### Calculated density of states near the Fermi level, Fermi velocity and volume per atom for crystals that contain tin

Calculations with r2SCAN in VASP 6.6.1 supplied the density of states near the Fermi level, Fermi velocity and volume per atom for the 7 crystals that contain tin listed here. The mean atomic mass in the table is not a result of the calculations. It follows directly from the chemical formula.

| crystal | structure | DOS within 0.2 eV of the Fermi level (states/eV per atom) | mean atomic mass (u) | mean Fermi velocity (×10⁵ m/s) | volume per atom (Å³) |
|---|---|---|---|---|---|
| CuRu2Sn | Heusler | 1.0 | 96.10 | 4.025 | 14.712 |
| NiSn | CsCl type | 0.5 | 88.70 | 6.209 | 15.853 |
| MnPt2Sn | Heusler | 0.4 | 140.95 | 8.408 | 16.544 |
| TaGeSnC | Pmm2 | 0.5 | 96.08 | 4.732 | 19.543 |
| Na2AgSn | F-43m | 0.4 | 68.14 | 7.060 | 22.071 |
| MgSn | R-3m | 0.3 | 71.51 | 13.701 | 23.893 |
| SrAlSn | P-6m2 | 0.4 | 77.77 | 6.741 | 29.273 |

The volume per atom ranges from 14.712 Å³ for CuRu2Sn to 29.273 Å³ for SrAlSn. Crystals with a larger volume per atom tend, on the whole, to have a lower density of states near the Fermi level. The trend fails for TaGeSnC against MnPt2Sn: TaGeSnC leads in volume per atom (19.543 Å³ against 16.544 Å³), but its density of states near the Fermi level is higher (0.5 states/eV per atom against 0.4 states/eV per atom).